## Point defects in crystals that contain oxygen: gap between filled and empty levels and maximum shift of a host atom

VASP calculations with PBE supplied the gap between filled and empty levels and maximum shift of a host atom of the 10 point defects in crystals that contain oxygen tabulated below.

\begin{tabular}{lrrrr}
\hline
crystal & crystal structure & defect & gap between filled and empty levels (eV) & max. shift of a host atom (Å) \\
\hline
ZrHf2TiO8 & Cmm2 & O vacancy (site 2 of 4), cell of 23 atoms & 0.040 & 0.1 \\
Li3Zn2SbO6 & C2/m & Li vacancy (site 1 of 2), cell of 35 atoms & 0.000 & 0.2 \\
Si3GeO8 & Cmmm & Li interstitial, cell of 25 atoms & 0.000 & 0.2 \\
NaO & P-62m & O vacancy (site 1 of 2), cell of 35 atoms & 1.996 & 0.2 \\
Ta2O5 & C2/m & O vacancy (site 3 of 3), cell of 27 atoms & 0.592 & 0.2 \\
Cu2O & Cmme & Li interstitial, +2.4\% biaxial strain in the (110) plane, cell of 25 atoms & 0.000 & 0.4 \\
LaAgO2 & R-3m & O vacancy, cell of 27 atoms & 1.587 & 0.4 \\
Zr3HfO8 & I-42m & H interstitial, cell of 25 atoms & 0.000 & 0.5 \\
SiGeO4 & P2\_1 & Si vacancy, cell of 23 atoms & 0.863 & 0.6 \\
AlGa2InO6 & R3 & Ga interstitial, cell of 41 atoms & 0.000 & 1.4 \\
\hline
\end{tabular}

The maximum shift of a host atom gives little guide to the gap between filled and empty levels here.